Calculations with PBE in SIESTA provide the gap between filled and empty levels and maximum atomic spin moment of 6 point defects in crystals that contain iron, which are set out in the table below.

| crystal | crystal structure | defect | gap between filled and empty levels (eV) | max. spin moment of an atom (μB) |
|---|---|---|---|---|
| BaFe2S4 | I4/m | Fe vacancy, cell of 27 atoms | 0.00 | 2.66 |
| SrMg2FeH8 | P-3m1 | Fe-on-Mg antisite, cell of 36 atoms | 0.00 | 3.24 |
| FeCu2SnS4 | Fmm2 | Ge-doped, cell of 32 atoms | 0.03 | 3.18 |
| FeBO3 | R-3c | B vacancy, cell of 39 atoms | 0.30 | 3.89 |
| Sc2FeBiO6 | R3 | Bi-on-Sc antisite (site 1 of 2), cell of 40 atoms | 0.87 | 3.94 |
| ZrFe2PbO6 | R3 | Ba-doped, cell of 40 atoms | 0.96 | 3.76 |

Within this set, the Bi-on-Sc antisite in Sc2FeBiO6 has the largest maximum atomic spin moment, at 3.94 μB, whereas the Fe vacancy in BaFe2S4 has the smallest maximum atomic spin moment, at 2.66 μB. In most cases, a crystal whose gap between filled and empty levels is larger than that of another also has the larger maximum atomic spin moment of the two, though some pairs depart from this pattern. An exception can be seen in Ge-doped FeCu2SnS4 compared with the Fe-on-Mg antisite in SrMg2FeH8, since Ge-doped FeCu2SnS4 has a larger gap between filled and empty levels (0.03 eV as opposed to 0.00 eV) but a smaller maximum atomic spin moment (3.18 μB as opposed to 3.24 μB). The 3 crystals that contain oxygen have a mean maximum atomic spin moment of 3.86 μB, while the remaining ones have a mean of 3.03 μB.